### Results for crystals that contain selenium: effective electron mass and band gap

The following 11 crystals that contain selenium are shown with effective electron mass and band gap. The calculations used PBEsol and were run in GPAW. The crystal structures used here were relaxed beforehand with r2SCAN. The mean atomic mass is fixed by the formula. It is not an output of the calculations.

```
crystal            mean atomic mass (u)  electron mass (mₑ)  band gap (eV)
AlGaIn6Se8 (Amm2)                 88.59               0.423          0.320
Zn3Te2Se (C222)                   88.39               0.048          0.320
Zn2TeSe (P3m1)                    84.33               0.081          0.442
ZnCd3TeSe2S (Cm)                  90.03               0.062          0.511
ZrHfSe4 (P2_1/m)                  97.60               0.327          0.557
LiTa2AgSe6 (R3)                   95.05               0.470          0.599
WSe3 (P4/ncc)                    105.19               0.367          0.676
BeCd2Se3 (P3m1)                   78.46               0.096          0.791
CdPbSe2 (P3m1)                   119.39               0.353          0.922
BeCd2Se3 (Cc)                     78.46               0.110          1.172
CaMg2CdSe4 (Cm)                   64.62               0.178          1.796
```

Averaged over the 5 crystals that contain cadmium, the band gap is 1.038 eV. For the others it is 0.486 eV. No clear link between band gap and mean atomic mass appears in these data.